**Crystals of space group P3m1: calculated elastic constant C11, elastic constant C33 and elastic constant C44**

For 10 crystals of space group P3m1, the elastic constant C11, elastic constant C33 and elastic constant C44 were calculated with WC using SIESTA, and the values are given below.

| crystal | C11 (GPa) | C33 (GPa) | C44 (GPa) |
|---|---|---|---|
| Al2SbAs | 107.07 | 125.5 | 25.76 |
| Ga2SbAs | 104.54 | 125.7 | 26.58 |
| B2SbAs | 253.95 | 299.8 | 81.45 |
| Zn3CdS4 | 116.76 | 149.5 | 21.46 |
| Zn2TeSe | 95.98 | 113.0 | 19.03 |
| CsHfTlF6 | 45.59 | 43.1 | 13.22 |
| Zn2TeS | 94.13 | 118.3 | 17.84 |
| CdHgSeS | 77.42 | 84.4 | 10.64 |
| GaAlSb2 | 95.58 | 111.4 | 23.50 |
| In2AsP | 104.06 | 117.4 | 23.10 |

For B2SbAs an elastic constant C44 of 81.45 GPa was obtained, the highest in the set, and for CdHgSeS one of 10.64 GPa, the lowest. Where the elastic constant C44 is higher, the elastic constant C11 is mostly higher too. An exception is found in Ga2SbAs and Zn3CdS4: the elastic constant C44 of Ga2SbAs is higher (26.58 GPa against 21.46 GPa), yet its elastic constant C11 is lower (104.54 GPa against 116.76 GPa). For the 4 entries that contain antimony, the mean elastic constant C44 comes to 39.32 GPa. The other entries give a mean of 17.55 GPa.